## Young's modulus, longitudinal speed of sound and Poisson's ratio for a set of crystals of space group R-3

For 10 crystals of space group R-3, the Young's modulus, longitudinal speed of sound and Poisson's ratio were calculated with PET-OMat-S using UPET and are given below.

```json
[
  {"crystal": "La2AlFeO6", "Young's modulus (GPa)": 188.23, "longitudinal speed of sound (km/s)": 5.3, "Poisson's ratio": 0.029},
  {"crystal": "KSbN2O8", "Young's modulus (GPa)": 76.91, "longitudinal speed of sound (km/s)": 4.9, "Poisson's ratio": 0.195},
  {"crystal": "NbAl10Mo", "Young's modulus (GPa)": 193.31, "longitudinal speed of sound (km/s)": 7.3, "Poisson's ratio": 0.197},
  {"crystal": "FeCo3Se8", "Young's modulus (GPa)": 171.47, "longitudinal speed of sound (km/s)": 5.3, "Poisson's ratio": 0.239},
  {"crystal": "Ba2Zr2Hf3O12", "Young's modulus (GPa)": 159.16, "longitudinal speed of sound (km/s)": 5.3, "Poisson's ratio": 0.283},
  {"crystal": "CaLi3MnAs3", "Young's modulus (GPa)": 53.59, "longitudinal speed of sound (km/s)": 4.4, "Poisson's ratio": 0.285},
  {"crystal": "MnCoC2O6", "Young's modulus (GPa)": 129.72, "longitudinal speed of sound (km/s)": 6.7, "Poisson's ratio": 0.291},
  {"crystal": "LaPb2BiO6", "Young's modulus (GPa)": 88.45, "longitudinal speed of sound (km/s)": 3.8, "Poisson's ratio": 0.293},
  {"crystal": "CdCoC2O6", "Young's modulus (GPa)": 110.53, "longitudinal speed of sound (km/s)": 5.9, "Poisson's ratio": 0.320},
  {"crystal": "MgCdC2S6", "Young's modulus (GPa)": 47.29, "longitudinal speed of sound (km/s)": 4.9, "Poisson's ratio": 0.329}
]
```

As a rule, crystals whose longitudinal speed of sound is higher also have a higher Young's modulus. One departure is seen for MnCoC2O6, whose longitudinal speed of sound of 6.7 km/s is higher than the 5.3 km/s of La2AlFeO6, while its Young's modulus of 129.72 GPa is lower than the 188.23 GPa of La2AlFeO6.